# Work function and surface energy for a set of films with (100) faces

The table below lists the work function and surface energy of 9 films with (100) faces, all calculated with r2SCAN in GPAW.

```
crystal       crystal structure    film  work function (eV)  surface energy (J/m²)
IrW(100)                   Pmma  13.3 Å               4.983                    2.8
W2MoSi6(100)               C2/m  15.6 Å               4.560                    2.6
NbNi3(100)                 Pmmn   4.2 Å               4.834                    2.4
NbP2(100)                  C2/m   7.7 Å               3.788                    2.3
ZrSiS(100)               P4/nmm  12.4 Å               4.577                    1.7
NbAs2(100)                 C2/m  16.3 Å               4.925                    1.6
TaAsP(100)                 C2/m   8.0 Å               5.017                    1.5
NiPdGe2(100)             Pmn2_1   7.0 Å               4.600                    1.4
SrAuSi3(100)               I4mm   4.4 Å               4.087                    0.8
```

The work function spans from 3.788 eV for NbP2(100) up to 5.017 eV for TaAsP(100). No clear relation between surface energy and work function appears in this table.